**Volume per atom and Young's modulus of crystals of three elements**

For 19 crystals of three elements, the volume per atom and Young's modulus were computed at the LDA level with VASP 6.6.1. The results are collected in the table.

\begin{tabular}{lrrr}
\hline
crystal & structure & volume per atom (Å³) & Young's modulus (GPa) \\
\hline
Ba2Pt3O8 & R-3m & 15.2 & 85.97 \\
Li5Br2Cl3 & R-3m & 16.7 & 61.11 \\
PdPt3Si4 & Pm & 14.7 & 205.68 \\
Al2CS & P3m1 & 15.1 & 154.54 \\
RbYTe2 & R-3m & 34.7 & 49.15 \\
GaTlSe2 & I4/mcm & 24.3 & 48.10 \\
AlInO3 & R3c & 10.0 & 273.80 \\
Ga2AsP & P3m1 & 20.8 & 124.54 \\
Be2CuAs2 & P-3m1 & 13.7 & 102.98 \\
B6Sb5As & P3m1 & 16.9 & 218.51 \\
Cd4Te3Se & P-43m & 31.6 & 41.45 \\
HfVSi2 & Pmmm & 14.5 & 158.62 \\
VGaO4 & Cmcm & 11.1 & 154.37 \\
KTaO3 & cubic perovskite & 12.4 & 333.43 \\
Cd4TeSe3 & P-43m & 28.7 & 42.42 \\
Si2Ge3Sn & I-4m2 & 23.2 & 116.20 \\
TiZnNi2 & Heusler & 11.8 & 157.50 \\
CaAgAs & P6\_3/mmc & 20.8 & 92.24 \\
FeRuS4 & P2/m & 13.9 & 311.06 \\
\hline
\end{tabular}

Among the crystals listed, KTaO3 has the highest Young's modulus, at 333.43 GPa, and Cd4Te3Se the lowest, at 41.45 GPa. Where the Young's modulus is higher, the volume per atom is, as a rule, smaller. An exception is formed by B6Sb5As and Be2CuAs2: the Young's modulus of B6Sb5As (218.51 GPa) is higher than that of Be2CuAs2 (102.98 GPa), yet its volume per atom (16.9 Å³) is larger than that of Be2CuAs2 (13.7 Å³). For PdPt3Si4 relative to VGaO4, too, the tendency is not observed. With 205.68 GPa against 154.37 GPa, the Young's modulus of PdPt3Si4 is higher, whereas its volume per atom of 14.7 Å³ is larger than the value of 11.1 Å³ found for VGaO4. Averaged over the 3 crystals that contain selenium, the Young's modulus is 43.99 GPa. For the other crystals the average is 162.48 GPa.